Results for point defects in crystals that contain oxygen: maximum atomic spin moment and gap between filled and empty levels

Below are calculated values of the maximum atomic spin moment and gap between filled and empty levels for 10 point defects in crystals that contain oxygen. The method is PBE, and the program is FLEUR.

```
crystal    crystal structure                                             defect  max. spin moment of an atom (μB)  gap between filled and empty levels (eV)
Al2O3                    R3m    16.7% N, −2% biaxial strain in the (0001) plane                               0.7                                     0.000
HfO2                P4_2/nmc       25% N, +1% biaxial strain in the (001) plane                               0.6                                     0.168
ZrO2                  P2_1/c                                             25% Nb                               0.5                                     0.047
LiScBi2O7                 C2                                            14.3% N                               0.8                                     0.520
MnO                     R-3m                       Mn vacancy, cell of 27 atoms                               4.2                                     0.000
Sr2CaO3                P-3m1  8.33% N, −2.4% biaxial strain in the (0001) plane                               0.7                                     0.000
CeO2                fluorite                         Gd-doped, cell of 24 atoms                               6.8                                     0.000
YAlO3                   R-3c                         Cd-doped, cell of 40 atoms                               0.1                                     0.000
Ba2I2O                  Ibam                                             25% Te                               0.4                                     0.157
AlInO3                   R32                                            16.7% N                               0.5                                     0.411
```

No clear link between the maximum atomic spin moment and the gap between filled and empty levels can be seen here.